For 9 crystals that contain arsenic, the band gaps were calculated with PBE+D3, using PySCF 2.15.1, and are listed below. The geometries had been relaxed with PBEsol before the present calculations. The mean atomic mass follows from the chemical formula and is not a result of the calculations.

| crystal | mean atomic mass (u) | band gap (eV) |
|---|---|---|
| In2SbAs (P-4m2) | 106.58 | 0.0 |
| AlGa2BAs4 (Pm) | 59.62 | 0.2 |
| SrCd2As2 (P-3m1) | 92.46 | 0.3 |
| Al3SbAs2 (P3m1) | 58.76 | 0.7 |
| Al2SbAs (P-4m2) | 62.66 | 0.8 |
| AlCuAs2P2 (C2) | 50.39 | 0.9 |
| Au3AsS3 (R3c) | 108.86 | 1.2 |
| Au6AsPS6 (R3) | 105.72 | 1.4 |
| AlAs (zinc blende) | 50.95 | 1.6 |

Within this table, knowing the band gap of a crystal does not indicate its mean atomic mass. The band gap ranges from 0.0 eV for In2SbAs to 1.6 eV for AlAs. PBE+D3 usually gives band gaps below the measured values.